Calculated values, PET-OMAD-S in UPET 0.3.1: distance to the site's neighbours and change in volume per atom for 11 point defects in crystals that contain hafnium, one row per crystal.

| crystal | crystal structure | defect | mean distance to neighbours (Å) | change in volume (%) |
|---|---|---|---|---|
| Hf2GaSb3 | P-4m2 | Ge-doped, cell of 24 atoms | 2.85 | 0.1 |
| Hf4Co7Ge6 | Im-3m | 25% Ti | 2.72 | -1.7 |
| Hf2SiAs3 | P-4m2 | P-doped, cell of 24 atoms | 2.64 | -1.0 |
| Zr2HfN3 | P-3m1 | Cl-doped, cell of 24 atoms | 2.49 | 4.0 |
| HfMoCN | P3m1 | P-doped, cell of 36 atoms | 2.38 | 2.9 |
| Zr3HfCN3 | I4mm | 8.33% O | 2.35 | 0.1 |
| HfTa4C5 | R-3m | Zr-doped, cell of 40 atoms | 2.30 | 0.2 |
| ZrHfN2 | R-3m | Mo-doped, cell of 28 atoms | 2.29 | -1.0 |
| Hf2TiCN2 | I4mm | Sn-doped, cell of 30 atoms | 2.26 | 2.0 |
| HfTiN2 | C2/m | 12.5% W | 2.19 | -0.9 |
| HfSi4GeN8 | F-43m | 6.25% O | 1.96 | 0.0 |

I get the smallest distance to the site's neighbours for HfSi4GeN8 with 6.25% O (1.96 Å) and the largest distance to the site's neighbours for Ge-doped Hf2GaSb3 (2.85 Å). Sorting by the distance to the site's neighbours does not bring the change in volume per atom into any recognisable order. I split the table: the 7 crystals that contain nitrogen average 2.27 Å in distance to the site's neighbours, the remaining ones 2.63 Å. Mo-doped ZrHfN2 and Sn-doped Hf2TiCN2 have nearly the same distance to the site's neighbours (2.29 Å and 2.26 Å), but clearly different changes in volume per atom (-1.0 % and 2.0 %).